Density of states near the Fermi level and work function of films with (110) faces

Using optB88-vdW as implemented in CP2K 2026.2, the density of states near the Fermi level and work function of 17 films with (110) faces were calculated. The results are shown below. The crystal structures had been relaxed with PBEsol before these calculations.

\begin{tabular}{lrrrr}
\hline
crystal & crystal structure & film & DOS within 0.2 eV of the Fermi level (states/eV per atom) & work function (eV) \\
\hline
AlPt2Si(110) & – & 9 Å, Si at the surface & 0.41 & 5.1 \\
TaNbC2(110) & P4/mmm & 4.5 Å & 0.42 & 3.8 \\
In4CuAg(110) & Cmme & 9.4 Å & 0.42 & 4.2 \\
TaTe3Se(110) & – & 9 Å, Se at the surface & 0.44 & 4.3 \\
W2MoSi6(110) & I4/mmm & 9.1 Å & 0.46 & 4.5 \\
AlInPt2(110) & – & 9 Å, In at the surface & 0.47 & 4.2 \\
TaTe3S(110) & – & 9 Å, S at the surface & 0.47 & 4.4 \\
TiWSi4(110) & F222 & 4.0 Å & 0.49 & 4.3 \\
ZrHfN2(110) & P4/mmm & 4.5 Å & 0.50 & 3.0 \\
LaPbSe2(110) & – & 8 Å, Pb at the surface & 0.54 & 3.7 \\
MoSiGe(110) & I4mm & 9.2 Å & 0.54 & 4.5 \\
TiTaSi4(110) & F222 & 8.3 Å & 0.54 & 4.4 \\
PdSe2(110) & Pa-3 & 6.7 Å & 0.58 & 5.2 \\
Sc2HfNbGa4(110) & – & 8 Å, Hf at the surface & 0.79 & 3.8 \\
Ta(110) & bcc & 13.9 Å & 1.27 & 5.1 \\
Ti4CuAg(110) & P4/mmm & 4.1 Å & 1.61 & 4.0 \\
Pd(110) & fcc & 4.1 Å & 2.68 & 5.0 \\
\hline
\end{tabular}

For the crystals listed, the work function and the density of states near the Fermi level appear to be unrelated in any clear way. The work function ranges from 3.0 eV for ZrHfN2(110) to 5.2 eV for PdSe2(110).